Results for films with (110) faces: density of states near the Fermi level and maximum atomic spin moment

Calculated values of density of states near the Fermi level and maximum atomic spin moment for 7 films with (110) faces are given below. All runs used vdW-DF-C09 in SIESTA. Geometry: relaxed with PBEsol prior to the calculations recorded here.

| crystal | crystal structure | film | DOS within 0.2 eV of the Fermi level (states/eV per atom) | max. spin moment of an atom (μB) |
|---|---|---|---|---|
| Mn2NiPd(110) | P4/mmm | 6.1 Å | 0.6 | 3.96 |
| Al5Fe2Ni7(110) | – | 14 Å, Fe at the surface | 0.6 | 2.95 |
| ZrV2Pt2Si(110) | – | 8 Å, Zr at the surface | 0.7 | 1.78 |
| VPtSi(110) | – | 8 Å, Si at the surface | 0.9 | 1.72 |
| NbV2Pt2Si(110) | – | 8 Å, Nb at the surface | 1.1 | 1.69 |
| NiPt(110) | P4/mmm | 9.5 Å | 1.6 | 0.74 |
| Al2CoAg(110) | P4/mmm | 4.0 Å | 0.7 | 0.18 |

The table showed a tendency for the maximum atomic spin moment to be smaller in crystals whose density of states near the Fermi level was higher. Against this tendency, the maximum atomic spin moment of NbV2Pt2Si(110) (1.69 μB) was larger than that of Al2CoAg(110) (0.18 μB), even though NbV2Pt2Si(110) had the higher density of states near the Fermi level (1.1 states/eV per atom against 0.7 states/eV per atom). Of the crystals in the table, Mn2NiPd(110) had the largest maximum atomic spin moment (3.96 μB) and Al2CoAg(110) the smallest maximum atomic spin moment (0.18 μB).